Calculated basal-plane Drude plasma energy, density of states near the Fermi level and c-axis product of resistivity and mean free path of crystals of space group P4mm

The table below lists the basal-plane Drude plasma energy, density of states near the Fermi level and c-axis product of resistivity and mean free path of 9 crystals of space group P4mm, as calculated with PBE in VASP.

| crystal | basal-plane Drude plasma energy (eV) | DOS within 0.2 eV of the Fermi level (states/eV per atom) | c-axis product of resistivity and mean free path (×10⁻¹⁶ Ω m²) |
|---|---|---|---|
| FeNi2Pt | 6.5 | 1.19 | 12.857 |
| FePdRh2 | 5.9 | 1.41 | 11.249 |
| Al2Ni2CuPt | 5.5 | 0.45 | 13.054 |
| Al3NiIrRu | 4.8 | 0.28 | 26.062 |
| MnCoNiPt | 4.7 | 1.46 | 7.874 |
| Al2CoNi2Pt | 4.5 | 0.84 | 17.865 |
| TiNbCoRu | 4.5 | 0.72 | 14.126 |
| FeCoSiGe | 4.1 | 0.53 | 14.395 |
| TiGaCoNi | 3.9 | 0.71 | 19.764 |

The density of states near the Fermi level ranges from 0.28 states/eV per atom for Al3NiIrRu to 1.46 states/eV per atom for MnCoNiPt. The density of states near the Fermi level tends to decrease as the c-axis product of resistivity and mean free path increases. Crystals whose c-axis product of resistivity and mean free path is larger mostly show a lower density of states near the Fermi level. The tendency is not followed by Al2CoNi2Pt and Al2Ni2CuPt. Here Al2CoNi2Pt has the larger c-axis product of resistivity and mean free path, 17.865 ×10⁻¹⁶ Ω m² compared with 13.054 ×10⁻¹⁶ Ω m², while its density of states near the Fermi level of 0.84 states/eV per atom is higher than the value of 0.45 states/eV per atom for Al2Ni2CuPt. For FeNi2Pt and Al2Ni2CuPt, the c-axis product of resistivity and mean free path differs only slightly (12.857 ×10⁻¹⁶ Ω m² against 13.054 ×10⁻¹⁶ Ω m²), whereas the density of states near the Fermi level differs markedly (1.19 states/eV per atom against 0.45 states/eV per atom). The 3 crystals that contain aluminium have a mean density of states near the Fermi level of 0.52 states/eV per atom, compared with 1.00 states/eV per atom for the remaining crystals.